The table lists the mean nearest-neighbour distance, density and lattice parameter c of 6 crystals of space group Pbcn that contain oxygen, which we calculate with PBE in SIESTA.

```
crystal  mean nearest-neighbour distance (Å)  density (g/cm³)  c (Å)
NbVO4                                   1.98              5.3   4.89
ZrO2                                    2.05              5.4   5.25
HfO2                                    2.05              9.3   5.25
SnO2                                    2.09              6.6   5.34
NbO2                                    1.98              5.8   5.15
TiO2                                    1.88              4.2   4.94
```

Crystals with a larger mean nearest-neighbour distance tend to have a larger lattice parameter c as well, although the trend is not strict. NbVO4 departs from this trend: its mean nearest-neighbour distance is larger than that of TiO2 (1.98 Å against 1.88 Å), yet its lattice parameter c is smaller (4.89 Å against 4.94 Å). The lattice parameter c ranges from 4.89 Å for NbVO4 to 5.34 Å for SnO2. Calculations with PBE usually overestimate volumes slightly, which makes the densities slightly too low.